Here are the calculated effective electron mass, effective hole mass and minimum direct gap for 13 crystals of three elements, obtained with TASK in GPAW 26.7.0. The structures used here were relaxed beforehand with PBE. The mean atomic mass in the table is not a calculated result. It follows from the formula.

\begin{tabular}{lrrrr}
\hline
crystal & electron mass (mₑ) & hole mass (mₑ) & mean atomic mass (u) & minimum direct gap (eV) \\
\hline
MgTlH3 (cubic perovskite) & 0.3 & 0.47 & 46 & 4.3 \\
ZnBeO2 (I-42d) & 0.4 & 1.32 & 27 & 4.0 \\
GaAlN2 (P3m1) & 0.2 & 0.77 & 31 & 4.0 \\
ZrSnO4 (Cmmm) & 0.4 & 1.94 & 46 & 3.4 \\
Zr3Si3N8 (R3) & 0.9 & 1.70 & 34 & 3.4 \\
Be2TeS (P-4m2) & 0.3 & 0.34 & 44 & 2.7 \\
ZnSnO3 (R3c) & 0.2 & 2.29 & 46 & 2.4 \\
Cd5Pb3Te8 (Cm) & 0.3 & 0.82 & 138 & 2.0 \\
Ga2InP3 (R3) & 0.2 & 0.29 & 58 & 1.8 \\
ZnSiN2 (R3m) & 0.3 & 0.87 & 30 & 1.6 \\
Cd5Hg3Te8 (Cm) & 0.1 & 0.17 & 137 & 0.9 \\
ZnHgSe2 (P6\_3mc) & 0.1 & 0.23 & 106 & 0.9 \\
SiPbC2 (P3m1) & 0.1 & 0.18 & 65 & 0.5 \\
\hline
\end{tabular}

Of the crystals in the table, MgTlH3 has the largest minimum direct gap, 4.3 eV, and SiPbC2 the smallest minimum direct gap, 0.5 eV. There is a tendency for the effective electron mass to be larger in crystals whose minimum direct gap is larger. An exception is MgTlH3: its minimum direct gap is larger than that of Zr3Si3N8 (4.3 eV against 3.4 eV), yet its effective electron mass is smaller (0.3 mₑ against 0.9 mₑ).